Below are the shear modulus and elastic constant C44 for 11 crystals that contain lead, calculated with PBE as implemented in the unnamed code.

```
crystal	shear modulus (GPa)	C44 (GPa)
NbPb2 (P6_222)	44.07	37.4
Si2PbN4 (I-42d)	80.64	120.3
SrSn2PbO6 (P4/mmm)	83.75	78.2
Mg2PbSe2S (P-3m1)	32.21	38.2
TaNbAl2Pb4O12 (I4/mmm)	99.15	103.7
Ba2TiPbO6 (P4mm)	63.53	64.6
Cd2PbP2 (P-4m2)	12.42	6.3
SnPb2S3 (P-3m1)	30.63	43.4
HfPbO3 (cubic perovskite)	84.63	69.8
GePb2 (I-4m2)	10.25	15.8
Si3PbC4 (P3m1)	126.68	97.3
```

There is a general tendency for the elastic constant C44 to be higher where the shear modulus is higher, with some exceptions. One pair that goes against the trend is NbPb2 and SnPb2S3. The shear modulus is 44.07 GPa for NbPb2 and 30.63 GPa for SnPb2S3, while the elastic constant C44 is 37.4 GPa and 43.4 GPa, so the elastic constant C44 of NbPb2 is lower despite its higher shear modulus. Likewise, the shear modulus of HfPbO3 is higher than that of Si2PbN4 (84.63 GPa compared with 80.64 GPa), although its elastic constant C44 (69.8 GPa) is lower than the 120.3 GPa found for Si2PbN4. For the 4 crystals that contain oxygen, the mean shear modulus is 82.77 GPa. The rest of the table averages 48.13 GPa. The shear modulus spans from 10.25 GPa for GePb2 up to 126.68 GPa for Si3PbC4.